For this table we took 9 crystals of space group I-42m that contain sulfur and ran PET-OMat-S+D3(BJ) calculations in UPET to get their lattice parameter a and density. The mean atomic mass column came from the formulas, not from the calculations.

```
crystal,a (Å),density (g/cm³),mean atomic mass (u)
CdAu2SnS4,5.788,6.5,94
Cd4TeSeS2,6.100,5.3,90
CdAg2SnS4,5.714,4.9,72
BaAg2GeS4,6.798,5.0,69
CdCu2SnS4,5.547,4.8,61
GeSn3S8,5.228,3.9,57
Cu2ZnSnS4,5.382,4.7,55
Ge3SnS8,5.031,3.6,49
ScZn2CuS4,5.363,3.8,46
```

- For density, the range ran from 3.6 g/cm³ for Ge3SnS8 up to 6.5 g/cm³ for CdAu2SnS4.
- On the whole, mean atomic mass and density moved together here. Where the mean atomic mass was higher, the density was mostly higher.
- CdAg2SnS4 and BaAg2GeS4 were among the cases that broke the trend. With 72 u, CdAg2SnS4 had a mean atomic mass that was higher than the 69 u of BaAg2GeS4, and still its density of 4.9 g/cm³ was lower than the 5.0 g/cm³ of BaAg2GeS4.
- Density is the mean atomic mass divided by the volume per atom. With the mass in u and the volume in Å³, multiplying by 1.6605 gives g/cm³.
- When we split the table, the 4 crystals that contain cadmium averaged a density of 5.4 g/cm³ and the rest one of 4.2 g/cm³.
- In the series CdCu2SnS4 4.8 g/cm³, CdAg2SnS4 4.9 g/cm³, CdAu2SnS4 6.5 g/cm³, where only one element changed down a group, the density went up each time.